The following table collects density and mean nearest-neighbour distance for 7 crystals of space group Cmmm. These are calculated values, obtained with BEEF-vdW using VASP. The mean atomic mass in the table is not a result of the calculations. It follows directly from the formula.

```
crystal  mean atomic mass (u)  density (g/cm³)  mean nearest-neighbour distance (Å)
SrCu2O3                  43.8            5.198                               2.0514
RuSiO4                   32.2            5.673                               1.8273
RuGeO4                   39.6            6.289                               1.9440
KTaO3                    53.6            6.402                               2.1572
Ta2O5                    63.1            7.385                               1.9497
RuWO4                    58.2            8.568                               1.9799
IrW                     188.0           20.242                               2.6893
```

Of all the crystals listed, IrW has the largest mean nearest-neighbour distance, at 2.6893 Å. The smallest mean nearest-neighbour distance belongs to RuSiO4, at 1.8273 Å. If we compare the mean atomic mass with the mean nearest-neighbour distance, we see a general tendency for a higher mean atomic mass to come with a larger mean nearest-neighbour distance. Ta2O5 and SrCu2O3 are one example that goes against this tendency. Ta2O5 has the higher mean atomic mass (63.1 u against 43.8 u), but its mean nearest-neighbour distance is smaller: 1.9497 Å against 2.0514 Å.